# Work function and density of states near the Fermi level across films that contain lithium

This covers 6 films that contain lithium. For each one the table gives work function and density of states near the Fermi level, calculated with rSCAN in GPAW 26.7.0. The structures were relaxed with PBE before these calculations.

| crystal | crystal structure | film | work function (eV) | DOS within 0.2 eV of the Fermi level (states/eV per atom) |
|---|---|---|---|---|
| LiAg2Ge(110) | Heusler | 11.4 Å | 4.360 | 0.21 |
| Li2ZnSi3(11-20) | P3m1 | 8.1 Å | 4.225 | 0.24 |
| LiC6(10-10) | P6/mmm | 11.2 Å | 5.718 | 0.26 |
| LiAg2(0001) | P-3m1 | 6.8 Å | 4.235 | 0.30 |
| LiAg(110) | CsCl type | 9.0 Å | 3.640 | 0.31 |
| Li2CuGe(110) | F-43m | 8.5 Å | 4.100 | 0.37 |

The density of states near the Fermi level ranges from 0.21 states/eV per atom for LiAg2Ge(110) to 0.37 states/eV per atom for Li2CuGe(110). Crystals with a higher density of states near the Fermi level mostly have a smaller work function. It's a tendency, not a rule. Compare LiC6(10-10) with LiAg2Ge(110). LiC6(10-10) has a higher density of states near the Fermi level (0.26 states/eV per atom against 0.21 states/eV per atom). Its work function, though, is larger: 5.718 eV against 4.360 eV.